Calculations with PW91 in FLEUR MaX-R8.1 provided the density of states near the Fermi level and Fermi velocity of 12 crystals that contain tungsten, which are summarized in the table below. Before these calculations, all structures were relaxed with PBEsol. The mean atomic mass listed in the table is not a calculated result. It follows directly from the chemical formula.

\begin{tabular}{lrrrr}
\hline
crystal & structure & mean atomic mass (u) & DOS within 0.2 eV of the Fermi level (states/eV per atom) & mean Fermi velocity (×10⁵ m/s) \\
\hline
HfWN2 & P4/mmm & 97.59 & 0.5 & 6.082 \\
Ti2W & I4/mmm & 93.19 & 1.7 & 2.754 \\
CuW & P4/nmm & 123.69 & 0.5 & 4.053 \\
NbW2 & Fmmm & 153.53 & 0.4 & 8.093 \\
WMo & Cmmm & 139.90 & 0.5 & 7.772 \\
WP & WC type & 107.41 & 0.4 & 6.846 \\
WMoN & R3m & 97.93 & 0.5 & 4.034 \\
Ta2W & I4/mmm & 181.91 & 0.9 & 5.323 \\
TaW & Cmmm & 182.39 & 0.7 & 6.707 \\
W2Mo & I4/mmm & 154.54 & 0.5 & 7.334 \\
Co2W & P-3m1 & 100.57 & 1.3 & 2.799 \\
TiW2 & Fmmm & 138.52 & 1.0 & 4.674 \\
\hline
\end{tabular}

- Among these crystals, NbW2 has the highest Fermi velocity (8.093 ×10⁵ m/s), while Ti2W has the lowest (2.754 ×10⁵ m/s).
- There is a general tendency for the density of states near the Fermi level to be lower in crystals whose Fermi velocity is higher.
- An exception is found in Ta2W and WMoN. The Fermi velocity is 5.323 ×10⁵ m/s for Ta2W and 4.034 ×10⁵ m/s for WMoN, so Ta2W has the higher Fermi velocity, while its density of states near the Fermi level, 0.9 states/eV per atom, is higher than that of WMoN, 0.5 states/eV per atom.